The values in the following table, the mean nearest-neighbour distance, longitudinal speed of sound and elastic constant C11 of 11 crystals that contain platinum, were obtained from PBEsol calculations in the unnamed code.

```
crystal      structure  mean nearest-neighbour distance (Å)  longitudinal speed of sound (km/s)  C11 (GPa)
LaPtBi    half-Heusler                                2.973                                 3.5     152.98
ThPt3         P6_3/mmc                                2.838                                 3.8     302.67
ThPt2      cubic Laves                                2.892                                 4.1     275.84
Pt7Sn            Fm-3m                                2.801                                 4.1     321.59
NaPt2      cubic Laves                                2.796                                 4.3     219.80
TaAlPt2         P4/mmm                                2.683                                 4.4     281.62
MgPd2Pt5        I4/mmm                                2.741                                 4.5     310.05
Ta2Pt           I4/mcm                                2.674                                 4.7     385.72
Cu2PtRh         I4/mmm                                2.605                                 4.8     299.70
Ta2Al5Pt        P4/mmm                                2.728                                 5.1     228.48
PtRhMo2           P4mm                                2.680                                 5.5     521.70
```

- Of the crystals in the table, LaPtBi has the largest mean nearest-neighbour distance, at 2.973 Å, while Cu2PtRh has the smallest, at 2.605 Å.
- The mean nearest-neighbour distance and the longitudinal speed of sound largely run against each other: a larger mean nearest-neighbour distance usually comes with a lower longitudinal speed of sound.
- Not every pair fits, however. Compared with Ta2Pt, Ta2Al5Pt has the larger mean nearest-neighbour distance, 2.728 Å against 2.674 Å, and still its longitudinal speed of sound of 5.1 km/s is higher than the 4.7 km/s of Ta2Pt.
- For TaAlPt2 and PtRhMo2, the mean nearest-neighbour distances nearly agree at 2.683 Å and 2.680 Å, while the longitudinal speeds of sound, 4.4 km/s and 5.5 km/s, are clearly apart.